For 10 crystals that contain silicon, the volume per atom, net spin moment per atom and band gap on the k-point mesh were calculated with VASP 6.6.1 at the PBE+U level and are given in the table. A gap below 0.1 eV counts as zero.

<table>
<tr><th>crystal</th><th>structure</th><th>volume per atom (Å³)</th><th>net moment per atom (μB)</th><th>gap on the k-point mesh (eV)</th></tr>
<tr><td>EuOs2Si2</td><td>Fddd</td><td>19.5</td><td>1.40</td><td>0.00</td></tr>
<tr><td>Na2Mn2Si2O7</td><td>Ama2</td><td>13.6</td><td>0.00</td><td>2.88</td></tr>
<tr><td>Eu2RuSi3</td><td>P6/mmm</td><td>22.2</td><td>2.32</td><td>0.00</td></tr>
<tr><td>Mg3NiSi2O8</td><td>Pmc2_1</td><td>10.6</td><td>0.14</td><td>4.45</td></tr>
<tr><td>MgCr2Si2O8</td><td>P-3c1</td><td>12.6</td><td>0.46</td><td>1.51</td></tr>
<tr><td>CsVSi2O6</td><td>Pmn2_1</td><td>16.0</td><td>0.20</td><td>2.05</td></tr>
<tr><td>Sr3CoSi2O8</td><td>C2/c</td><td>13.3</td><td>0.21</td><td>2.92</td></tr>
<tr><td>Cr2Si2O7</td><td>C2/m</td><td>10.9</td><td>0.00</td><td>3.06</td></tr>
<tr><td>Gd3Si2P4</td><td>C2/c</td><td>21.6</td><td>2.43</td><td>0.00</td></tr>
<tr><td>La3Ni5SiO14</td><td>P3</td><td>12.5</td><td>0.30</td><td>0.00</td></tr>
</table>

Crystals with a larger band gap on the k-point mesh mostly have a smaller net spin moment per atom. The trend is broken by Mg3NiSi2O8 and Na2Mn2Si2O7. With 4.45 eV, Mg3NiSi2O8 has a larger band gap on the k-point mesh than Na2Mn2Si2O7 with 2.88 eV, but the net spin moment per atom of Mg3NiSi2O8 (0.14 μB) is larger than that of Na2Mn2Si2O7 (0.00 μB). The mean band gap on the k-point mesh is 2.41 eV for the 7 crystals that contain oxygen and 0.00 eV for all other crystals in the table.